# Table of density and mean nearest-neighbour distance for crystals that contain barium

We calculate the density and mean nearest-neighbour distance of 9 crystals that contain barium. We use PET-MAD-S 1.6 and run the calculations in UPET. The table below shows the results. The mean atomic mass is not a calculated result. It follows from the formula alone.

```
crystal             structure  density (g/cm³)  mean nearest-neighbour distance (Å)  mean atomic mass (u)
BaTiO3                    R-3             5.41                                 2.06                  46.6
BaSrHfTiO6               Pmm2             6.78                                 2.12                  54.7
Ba3WO6                  Fm-3m             6.63                                 2.22                  69.2
Ba2HfTaO6              P4/mmm             8.59                                 2.22                  73.0
BaCaZrHfO6              F-43m             6.34                                 2.24                  54.3
BaCuF3       cubic perovskite             5.71                                 2.28                  51.6
BaPt5                  P6/mmm            15.95                                 2.78                 185.5
Ba2SrPt3Sb3               R32             8.36                                 2.93                 145.9
Ba2Ag2BiP               P-6m2             6.79                                 2.99                 121.7
```

The table shows a trend. The mean atomic mass is usually higher in crystals whose mean nearest-neighbour distance is larger. An exception is BaCuF3 against Ba3WO6: BaCuF3 has the larger mean nearest-neighbour distance of the two (2.28 Å against 2.22 Å), yet its mean atomic mass of 51.6 u is lower than that of Ba3WO6 (69.2 u). The mean nearest-neighbour distance ranges from 2.06 Å for BaTiO3 to 2.99 Å for Ba2Ag2BiP.